Listed here are 16 crystals of two elements with their elastic constant C33, elastic constant C11 and bulk modulus. I obtained every value from PET-OMat-S calculations run in UPET.

| crystal | structure | C33 (GPa) | C11 (GPa) | bulk modulus (GPa) |
|---|---|---|---|---|
| Pt4W | I4/m | 353.41 | 366.6 | 261.7 |
| NbO2 | rutile | 332.71 | 316.3 | 231.2 |
| Ta5Mo3 | P4/mmm | 320.54 | 325.9 | 212.3 |
| Ta2Ni | I4/mcm | 325.19 | 300.5 | 203.7 |
| Co7Ir3 | P3m1 | 349.40 | 376.5 | 196.4 |
| Co7Cu3 | P3m1 | 310.31 | 293.7 | 170.7 |
| FeNi2 | I4/mmm | 245.25 | 315.9 | 164.1 |
| Cu5W | P6_322 | 252.85 | 254.0 | 163.8 |
| TiFe3 | P4/mmm | 188.54 | 258.1 | 146.8 |
| MnPt | P4/mmm | 212.09 | 234.2 | 141.7 |
| HfCu3 | P6_3/mmc | 198.01 | 157.1 | 129.3 |
| FePd3 | P4/mmm | 178.08 | 215.7 | 127.2 |
| Ti3Zn5 | P4/mmm | 129.50 | 132.0 | 98.0 |
| SiSn | R-3m | 97.61 | 68.9 | 47.7 |
| Sn5Bi | R-3m | 72.87 | 40.1 | 33.6 |
| TlPb | R-3m | 74.12 | 51.6 | 32.1 |

The bulk modulus ranges from 32.1 GPa for TlPb to 261.7 GPa for Pt4W. I see a general tendency for bulk modulus and elastic constant C33 to increase together. Ta5Mo3 goes against this. Its bulk modulus is higher than that of Co7Ir3 (212.3 GPa against 196.4 GPa), yet its elastic constant C33 is lower (320.54 GPa against 349.40 GPa).